### Maximum zone-centre phonon frequency without LO shift and basal-plane product of resistivity and mean free path for a set of crystals of space group I4/mmm: calculated values

Calculations with PBEsol in the unnamed plane-wave code were carried out for 10 crystals of space group I4/mmm. The table gives the resulting maximum zone-centre phonon frequency without LO shift and basal-plane product of resistivity and mean free path.

```
crystal  max. phonon at Γ, no LO shift (cm⁻¹)  basal-plane product of resistivity and mean free path (×10⁻¹⁶ Ω m²)
TiMoGe                                 287.54                                                               12.151
ZrV2C3                                 718.95                                                                8.911
Ti2AlPt                                351.78                                                                5.702
Ti3Pd2                                 263.51                                                                8.449
ZrTiGe                                 273.02                                                               11.813
NbAu2                                  195.89                                                               12.702
Ti2Ta3                                 211.26                                                                4.232
Al3Cu                                  342.74                                                                5.920
Ta2Ru                                  203.66                                                                7.021
RbS2                                   592.51                                                               33.044
```

At the two ends of the range in basal-plane product of resistivity and mean free path are Ti2Ta3, with 4.232 ×10⁻¹⁶ Ω m², and RbS2, with 33.044 ×10⁻¹⁶ Ω m². The maximum zone-centre phonon frequency without LO shift and the basal-plane product of resistivity and mean free path do not appear to be related in any systematic way here.